Surface energy, mean nearest-neighbour distance and work function: films with (100) faces

This table holds calculated surface energy, mean nearest-neighbour distance and work function for 11 films with (100) faces. The method is PBEsol, and the program is VASP.

```
crystal	crystal structure	film	surface energy (J/m²)	mean nearest-neighbour distance (Å)	work function (eV)
Lu2Al2SiGe(100)	Imm2	7.9 Å	1.230	2.59	3.719
InPd2Sb(100)	Pmn2_1	3.9 Å	1.005	2.63	4.327
TiNiSi2(100)	Pmn2_1	9.5 Å	1.600	2.38	4.361
CuAu3Sn4(100)	C2/m	16.1 Å	1.028	2.67	4.598
TiSi(100)	Cmmm	7.3 Å	1.740	2.62	3.945
NbAs2(100)	C2/m	8.1 Å	1.608	2.61	4.624
BaNiS2(100)	P4/nmm	8.7 Å	0.723	2.43	3.995
LiAg3(100)	I4/mmm	8.0 Å	1.008	2.75	3.887
Al4CuRh(100)	I422	6.0 Å	1.761	2.46	4.351
ZrNiP2(100)	P4/nmm	5.4 Å	1.843	2.36	4.398
InAu3(100)	Pmmn	4.7 Å	0.792	2.90	4.748
```

The work function ranges from 3.719 eV for Lu2Al2SiGe(100) up to 4.748 eV for InAu3(100). Between the work function and the mean nearest-neighbour distance there is no clear pattern here. Averaged over the 3 crystals that contain silicon, the work function is 4.008 eV. Over the remaining ones it is 4.366 eV.